# Data on densities of states near the Fermi level for crystals that contain niobium

Listed below are 6 crystals that contain niobium with their densities of states near the Fermi level, as obtained from v2-sregTM calculations in VASP 6.6.1. All structures had been relaxed with r2SCAN before these calculations. Mean atomic masses are taken from the formulas, not from the calculations.

| crystal | structure | mean atomic mass (u) | DOS within 0.2 eV of the Fermi level (states/eV per atom) |
|---|---|---|---|
| BaCaNb2O6 | P4/mmm | 46 | 0.259 |
| NbRu3Si2 | P4/mmm | 75 | 0.535 |
| NbGe2 | P6_222 | 79 | 0.403 |
| Nb3Pd | Cmmm | 96 | 0.847 |
| Nb6InSn | Pm-3 | 99 | 1.510 |
| Nb3Au | Cmmm | 119 | 0.727 |

Of all entries, Nb6InSn has the highest density of states near the Fermi level, 1.510 states/eV per atom, and BaCaNb2O6 the lowest density of states near the Fermi level, 0.259 states/eV per atom. Where the mean atomic mass is higher, the density of states near the Fermi level is mostly higher as well. The tendency does not hold in every case. Compare NbGe2 and NbRu3Si2: the former has the higher mean atomic mass (79 u against 75 u), but its density of states near the Fermi level is lower (0.403 states/eV per atom against 0.535 states/eV per atom).